### Calculated density and volume per atom of crystals of space group P4/nmm

We calculated the density and volume per atom for 17 crystals of space group P4/nmm using PET-OMat-S in UPET 0.3.1, and the results are gathered in the table. Keep in mind that the mean atomic mass is simply worked out from the formula and is not an output of the calculations.

```
crystal    density (g/cm³)  mean atomic mass (u)  volume per atom (Å³)
LiNiP                 3.97                  32.2                  13.5
NbSiP                 5.48                  50.7                  15.3
ZrTiC2                5.76                  40.8                  11.7
NaMnBi                5.85                  95.6                  27.1
ScInN2                6.34                  46.9                  12.3
NaHgSb                6.65                 115.1                  28.7
LaZn2GaAs             6.69                  82.9                  20.6
La2BiN                7.42                 125.2                  28.0
CaMnBi2               7.64                 128.2                  27.9
HfSiS                 7.90                  79.5                  16.7
Fe2Sb                 8.21                  77.8                  15.7
FeCo                  8.40                  57.4                  11.3
YReSi                 8.78                 101.1                  19.1
TaSN                  9.72                  75.7                  12.9
Nb2NiWMo4            10.63                 101.5                  15.9
TiHg                 10.78                 124.2                  19.1
NiIrGe               13.24                 107.8                  13.5
```

As a rough rule in this set, the higher the mean atomic mass, the larger the volume per atom, with some pairs breaking the pattern. NiIrGe runs against this trend. Its mean atomic mass is higher than that of HfSiS (107.8 u against 79.5 u), yet its volume per atom is smaller (13.5 Å³ against 16.7 Å³).

Of all entries, NaHgSb has the largest volume per atom (28.7 Å³) and FeCo has the smallest volume per atom (11.3 Å³). The 3 crystals that contain bismuth have a mean volume per atom of 27.7 Å³. The others average 16.2 Å³.